# Poisson's ratio and density calculated for crystals that contain vanadium

Using UPET, the Poisson's ratio and density of the 8 crystals that contain vanadium collected in this table were computed with PET-OMAD-S. As for the mean atomic mass, it is fixed by the formula and does not depend on the calculations.

<table>
<tr><th>crystal</th><th>Poisson's ratio</th><th>density (g/cm³)</th><th>mean atomic mass (u)</th></tr>
<tr><td>V2AlGaO8 (P-1)</td><td>0.266</td><td>4.76</td><td>27.22</td></tr>
<tr><td>V2MoB6 (R-3m)</td><td>0.212</td><td>6.06</td><td>29.19</td></tr>
<tr><td>V4C3O (Cmmm)</td><td>0.252</td><td>6.03</td><td>31.98</td></tr>
<tr><td>V4AsPC2 (P-6m2)</td><td>0.239</td><td>6.21</td><td>41.71</td></tr>
<tr><td>V4AsPC2 (P-3m1)</td><td>0.237</td><td>6.21</td><td>41.71</td></tr>
<tr><td>Nb3V2CN4 (Immm)</td><td>0.296</td><td>7.57</td><td>44.86</td></tr>
<tr><td>VMo (Cmmm)</td><td>0.370</td><td>8.64</td><td>73.45</td></tr>
<tr><td>Nb3VFe4Sb4 (P-43m)</td><td>0.335</td><td>8.61</td><td>86.67</td></tr>
</table>

The lowest Poisson's ratio is found for V2MoB6 (0.212), the highest Poisson's ratio for VMo (0.370). Moving to entries with a higher mean atomic mass, one usually finds that the Poisson's ratio is higher as well. An exception is V4AsPC2 (P-3m1): its mean atomic mass (41.71 u) is higher than that of V2AlGaO8 (27.22 u), yet its Poisson's ratio, 0.237, is lower than that of V2AlGaO8 (0.266).